Table of Fermi velocity and density of states near the Fermi level for crystals of three elements

The following table holds results for 6 crystals of three elements, namely their Fermi velocity and density of states near the Fermi level. These were computed with LDA in Elk. The calculations start from structures that were relaxed earlier with r2SCAN+rVV10.

| crystal | mean Fermi velocity (×10⁵ m/s) | DOS within 0.2 eV of the Fermi level (states/eV per atom) |
|---|---|---|
| SiPb2C (P-6m2) | 3.604 | 0.592 |
| CdSnTe2 (P4mm) | 5.070 | 0.363 |
| CdGeSe (P3m1) | 6.811 | 0.329 |
| SiGe2C (P-6m2) | 3.486 | 0.204 |
| HfSiC2 (P-6m2) | 4.606 | 0.193 |
| HgGeSe (P3m1) | 4.933 | 0.179 |

In this table, the density of states near the Fermi level and the Fermi velocity show no clear relation to each other. The two ends of the density of states near the Fermi level column are SiPb2C, whose value of 0.592 states/eV per atom is the highest, and HgGeSe, whose value of 0.179 states/eV per atom is the lowest. The 3 crystals that contain germanium have a mean density of states near the Fermi level of 0.237 states/eV per atom, against 0.383 states/eV per atom for the rest.